### Crystals that contain tellurium compared by maximum zone-centre phonon frequency without LO shift and formation energy

This table gives maximum zone-centre phonon frequency without LO shift and formation energy for 15 crystals that contain tellurium. None of these values are measured. They come from PET-OMAD-S calculations carried out in UPET 0.3.1.

```
crystal             max. phonon at Γ, no LO shift (cm⁻¹)  formation energy (eV/atom)
ZrMoTe8 (P422)                                    217.14                       -0.36
AlCuTe2 (R-3m)                                    245.41                       -0.14
Mg2BeCd2Te5 (R3m)                                 463.35                       -0.50
CdPbTe2 (P3m1)                                    143.35                       -0.22
Hg5Te3S2 (I4/mmm)                                 200.45                       -0.03
MgCd4Te3Se2 (Imm2)                                276.85                       -0.53
Ge5Te4Se (R3m)                                    213.39                        0.07
Sc4Te3Se3 (C2)                                    246.08                       -1.31
Au2Ge2Te5 (P-3m1)                                 154.97                       -0.07
ZnCd3HgTe5 (R3m)                                  182.38                       -0.32
MgZnCd2Te4 (Pm)                                   255.70                       -0.48
AuGe2SbTe5 (P3m1)                                 168.35                       -0.08
Cu3SbTe4 (P-43m)                                  166.33                        0.05
Hg4TeSe3 (P-43m)                                  161.34                       -0.18
Cd3TeS2 (P3m1)                                    289.78                       -0.51
```

The formation energy is highest for Ge5Te4Se (0.07 eV/atom) and lowest for Sc4Te3Se3 (-1.31 eV/atom). Crystals with a higher formation energy mostly have a lower maximum zone-centre phonon frequency without LO shift, though this is a tendency and not a strict rule. The trend does not hold for Ge5Te4Se and CdPbTe2. The formation energy is 0.07 eV/atom for Ge5Te4Se and -0.22 eV/atom for CdPbTe2, while the maximum zone-centre phonon frequency without LO shift is 213.39 cm⁻¹ and 143.35 cm⁻¹ respectively, so the maximum zone-centre phonon frequency without LO shift of Ge5Te4Se is higher. Averaged over the 3 crystals that contain germanium, the formation energy is -0.03 eV/atom. For the remaining crystals the mean is -0.38 eV/atom.